Calculated distance to the site's neighbours and change in volume per atom of point defects in crystals that contain aluminium

The following table gives calculated values of distance to the site's neighbours and change in volume per atom for 14 point defects in crystals that contain aluminium. The calculations were carried out in the unnamed plane-wave code at the PBE level.

```
crystal      crystal structure                      defect  mean distance to neighbours (Å)  change in volume (%)
LuScAl2O6                P-3m1   N-doped, cell of 30 atoms                           1.8814                 0.698
ScAlIn2O6                P-6m2   N-doped, cell of 30 atoms                           1.9883                 0.544
LuYAl2O6                  Imm2  Zr-doped, cell of 40 atoms                           2.2404                −0.065
Al3GaIn2N6                P3m1   P-doped, cell of 36 atoms                           2.2892                 3.778
AlGa4In3P8                  Pm  Si-doped, cell of 32 atoms                           2.3298                −0.144
Al6CoRh3Ru2               Pmmm                    16.7% Fe                           2.5768                −0.604
AlGaW2B2                  Amm2  Pb-doped, cell of 30 atoms                           2.5812                 3.106
AlRh                 CsCl type  Cu-doped, cell of 32 atoms                           2.5932                 0.027
Al2CoNi                Heusler  Ag-doped, cell of 32 atoms                           2.6081                 2.310
Al4Cu15                 P4/mmm                    3.33% Li                           2.6225                 0.216
Al2SbAs                     Cm                    16.7% Ge                           2.6969                 1.454
AlAg6Sn                   Pmm2  Cd-doped, cell of 32 atoms                           2.9944                 0.847
Mg5Al3                    Amm2  Cd-doped, cell of 64 atoms                           3.0939                 0.436
YAl2               cubic Laves  Lu-doped, cell of 24 atoms                           3.2862                −0.591
```

Across this table, the change in volume per atom and the distance to the site's neighbours show no clear relation to each other.